Mean nearest-neighbour distance and Fermi velocity for a set of crystals that contain phosphorus

Listed: mean nearest-neighbour distance and Fermi velocity of 8 crystals that contain phosphorus, computed with LAK in VASP.

\begin{tabular}{lrrr}
\hline
crystal & structure & mean nearest-neighbour distance (Å) & mean Fermi velocity (×10⁵ m/s) \\
\hline
SnPbSbP & R3m & 2.8103 & 7.19 \\
WP & WC type & 2.4660 & 6.98 \\
MoP & WC type & 2.4726 & 6.34 \\
AlP & rock salt & 2.5189 & 6.21 \\
MoP & NiAs type & 2.4750 & 5.99 \\
Ga2PN & P4/mmm & 2.3879 & 5.00 \\
HgRuP2 & R3m & 2.3273 & 3.75 \\
MgSiAsP & R3m & 2.3550 & 2.65 \\
\hline
\end{tabular}

- SnPbSbP has the highest Fermi velocity in the table, at 7.19 ×10⁵ m/s. MgSiAsP has the lowest, at 2.65 ×10⁵ m/s.
- A larger mean nearest-neighbour distance mostly goes with a higher Fermi velocity here.
- Compare AlP (mean nearest-neighbour distance 2.5189 Å, Fermi velocity 6.21 ×10⁵ m/s) with WP (mean nearest-neighbour distance 2.4660 Å, Fermi velocity 6.98 ×10⁵ m/s). AlP has the larger mean nearest-neighbour distance, yet the lower Fermi velocity.